Calculated minimum direct gap, effective electron mass and volume per atom (method PBE, code GPAW) are tabulated for 18 crystals that contain nitrogen.

```
crystal  structure  minimum direct gap (eV)  electron mass (mₑ)  volume per atom (Å³)
Hf2N2O      Cmc2_1                    3.334                0.86                  20.6
BaCNClO     P2_1/m                    5.398                0.79                  20.1
GeSn2N4     P2_1/m                    0.369                0.11                  15.6
Ge2SnN4     P2_1/m                    0.907                0.17                  14.2
HfGe5N8         Pm                    1.460                0.24                  13.6
Ge5SnN8         Pm                    1.259                0.20                  13.5
Ga2InN3      I-4m2                    0.520                0.07                  13.3
Si2PbN4      I-42d                    1.039                0.26                  12.1
YScGaN3       P3m1                    1.868                0.37                  11.9
ZnSiN2      P2_1/c                    3.183                0.32                  11.2
Ge5SnN8      F-43m                    1.438                0.15                  10.8
ZnSiN2      Pna2_1                    3.454                0.33                  10.6
InBN2        P-4m2                    0.717                0.15                  10.1
ScBN2          R3m                    2.619                1.37                  10.1
SiGe5N8      F-43m                    1.915                0.39                  10.0
Si2GeN4        R3m                    2.568                0.38                   9.1
Al2GaN3     I4/mmm                    3.134                0.45                   9.0
Li3N      P6_3/mmc                    2.168                0.34                   8.9
```

A larger minimum direct gap mostly goes with a larger effective electron mass. The trend does not hold for ZnSiN2 (P2_1/c) compared with SiGe5N8. With a minimum direct gap of 3.183 eV against 1.915 eV, ZnSiN2 (P2_1/c) still has the smaller effective electron mass, 0.32 mₑ against 0.39 mₑ. The effective electron mass ranges from 0.07 mₑ for Ga2InN3 to 1.37 mₑ for ScBN2. ScBN2 and Si2GeN4 have nearly the same minimum direct gap (2.619 eV and 2.568 eV) but clearly different effective electron masses (1.37 mₑ and 0.38 mₑ).